A table of formation energy and mean nearest-neighbour distance for crystals that contain indium

Using MACE with MACE-MPA-0+D3(BJ), we obtained the formation energy and mean nearest-neighbour distance of 12 crystals that contain indium, listed below. The mean atomic mass comes from the formula alone and needs no calculation.

```
crystal         structure  formation energy (eV/atom)  mean atomic mass (u)  mean nearest-neighbour distance (Å)
LaInTe3              P3m1                      -0.813                127.31                               2.9372
GaIn4Sb5             Imm2                      -0.052                113.78                               2.7568
In2TeSe               R3m                      -0.370                109.05                               2.7540
InSe             P6_3/mmc                      -0.507                 96.90                               2.6596
InS                  Pnnm                      -0.616                 73.44                               2.5280
In2CuAgS4           P-4m2                      -0.511                 66.16                               2.4214
Lu2GaInO6              R3                      -2.894                 63.05                               2.0721
Ga2InN3              P3m1                      -0.374                 49.38                               1.9867
InGaZnO4             Imma                      -1.831                 44.85                               2.0357
Ga3InO6                R3                      -1.991                 42.00                               1.9620
LiInO2           I4_1/amd                      -1.948                 38.44                               2.1829
Sc3Al2Ga2InO12         R3                      -2.933                 31.75                               1.9464
```

The formation energy is highest for GaIn4Sb5 (-0.052 eV/atom) and lowest for Sc3Al2Ga2InO12 (-2.933 eV/atom). The formation energy and the mean atomic mass broadly rise together: where the formation energy is higher, the mean atomic mass is mostly higher. The trend does not hold for Ga2InN3 and LaInTe3. Although Ga2InN3 has the higher formation energy (-0.374 eV/atom versus -0.813 eV/atom), its mean atomic mass of 49.38 u is lower than the 127.31 u of LaInTe3.

Not all of these crystals are known to be makeable, since calculations of this kind cannot show that, and some exist only on paper.